Computed effective electron mass and minimum direct gap for crystals that contain gallium

The table below lists the effective electron mass and minimum direct gap of 16 crystals that contain gallium, as calculated with PBEsol in VASP. Unlike the other columns, the mean atomic mass was not calculated but derived from the formula.

```
crystal       structure  electron mass (mₑ)  minimum direct gap (eV)  mean atomic mass (u)
GaAuO3               Cc                1.67                      1.4                 62.94
Al2GaF9          P4/mmm                0.66                      5.8                 24.56
Ga3SbO6              R3                0.55                      2.0                 42.69
Y2Sc2GaInN6          C2                0.40                      1.4                 44.69
KGaO2              R-3m                0.32                      3.3                 35.20
ScGa2BN4             Pm                0.28                      2.5                 31.41
Ga4CO4           Cmc2_1                0.27                      2.7                 39.43
Y4GaN5             R-3m                0.25                      1.0                 49.54
Zn2AlGa2InO8         Pm                0.22                      1.5                 38.57
K2GaInSe4         I-42m                0.22                      2.0                 72.33
Ga7BN8               Pm                0.22                      2.2                 38.18
Ga2CdO4          spinel                0.19                      1.8                 45.12
Y5Ga2N7             R3m                0.18                      1.2                 48.72
Ga3InN4              Pm                0.12                      1.0                 47.50
AlGa2SbAs2           Cm                0.04                      0.5                 73.01
GaIn5As2P4           P1                0.04                      0.4                 76.46
```

At the upper end of the range, Al2GaF9 reaches a minimum direct gap of 5.8 eV. At the lower end stands GaIn5As2P4, with 0.4 eV. Where the mean atomic mass is higher, the minimum direct gap is usually smaller. K2GaInSe4 and Y2Sc2GaInN6 form an exception: the higher mean atomic mass belongs to K2GaInSe4 (72.33 u, compared with 44.69 u), whereas its minimum direct gap (2.0 eV) is larger than that of Y2Sc2GaInN6 (1.4 eV). The tendency is not followed by GaAuO3 and Ga3InN4 either. For GaAuO3 the mean atomic mass is 62.94 u and for Ga3InN4 it is 47.50 u, so that GaAuO3 has the higher mean atomic mass. Its minimum direct gap, however, is larger: 1.4 eV for GaAuO3 against 1.0 eV for Ga3InN4.

Whether every one of these crystals can be prepared is not shown by calculations of this kind, and some exist only on paper.